Formation energy, elastic constant C13, Poisson's ratio and elastic constant C44 of crystals of three elements

The formation energy, elastic constant C13, Poisson's ratio and elastic constant C44 shown below were computed for 12 crystals of three elements using PET-MAD-S 1.6 in UPET 0.3.1.

```json
[
  {"crystal": "AlCuAg2 (I-4m2)", "formation energy (eV/atom)": -0.0062, "C13 (GPa)": 95, "Poisson's ratio": 0.3991, "C44 (GPa)": 48.5},
  {"crystal": "CsNaF2 (P4/mmm)", "formation energy (eV/atom)": -2.6434, "C13 (GPa)": 15, "Poisson's ratio": 0.3109, "C44 (GPa)": 8.5},
  {"crystal": "ZnCdTe2 (R3m)", "formation energy (eV/atom)": -0.5688, "C13 (GPa)": 26, "Poisson's ratio": 0.3087, "C44 (GPa)": 16.1},
  {"crystal": "Zr2RuB (P6_3/mmc)", "formation energy (eV/atom)": -0.2972, "C13 (GPa)": 105, "Poisson's ratio": 0.3071, "C44 (GPa)": 70.6},
  {"crystal": "GePb3C2 (P3m1)", "formation energy (eV/atom)": 1.1431, "C13 (GPa)": 40, "Poisson's ratio": 0.3006, "C44 (GPa)": 25.2},
  {"crystal": "TiRuGe (P4/nmm)", "formation energy (eV/atom)": -0.6078, "C13 (GPa)": 104, "Poisson's ratio": 0.2851, "C44 (GPa)": 68.1},
  {"crystal": "Sn2SeS (R-3m)", "formation energy (eV/atom)": -0.4175, "C13 (GPa)": 41, "Poisson's ratio": 0.2811, "C44 (GPa)": 40.3},
  {"crystal": "YIn4N5 (R-3m)", "formation energy (eV/atom)": -0.3700, "C13 (GPa)": 93, "Poisson's ratio": 0.2652, "C44 (GPa)": 86.5},
  {"crystal": "Al5As4P (I-4m2)", "formation energy (eV/atom)": -0.6351, "C13 (GPa)": 51, "Poisson's ratio": 0.2532, "C44 (GPa)": 53.8},
  {"crystal": "AlGa4N5 (R3m)", "formation energy (eV/atom)": -0.8652, "C13 (GPa)": 81, "Poisson's ratio": 0.2517, "C44 (GPa)": 98.7},
  {"crystal": "TiSi2C3 (P3m1)", "formation energy (eV/atom)": -0.2643, "C13 (GPa)": 87, "Poisson's ratio": 0.2462, "C44 (GPa)": 79.7},
  {"crystal": "Sc2GaN3 (P4/mmm)", "formation energy (eV/atom)": -1.5037, "C13 (GPa)": 124, "Poisson's ratio": 0.2015, "C44 (GPa)": 163.7}
]
```

A higher Poisson's ratio generally goes along with a lower elastic constant C44 in this set. Not every pair follows this pattern. Although Zr2RuB has a higher Poisson's ratio than Sn2SeS, 0.3071 versus 0.2811, its elastic constant C44 of 70.6 GPa is higher than that of Sn2SeS, which is 40.3 GPa. AlCuAg2 and ZnCdTe2 form one more exception. The Poisson's ratio is higher for AlCuAg2 (0.3991) than for ZnCdTe2 (0.3087), whereas the elastic constant C44 of AlCuAg2 is higher, with 48.5 GPa against 16.1 GPa for ZnCdTe2. The crystals CsNaF2 and Zr2RuB have nearly the same Poisson's ratio, 0.3109 and 0.3071, yet their elastic constants C44 differ clearly, at 8.5 GPa and 70.6 GPa. In terms of elastic constant C44, the table spans from CsNaF2, at 8.5 GPa, up to Sc2GaN3, at 163.7 GPa.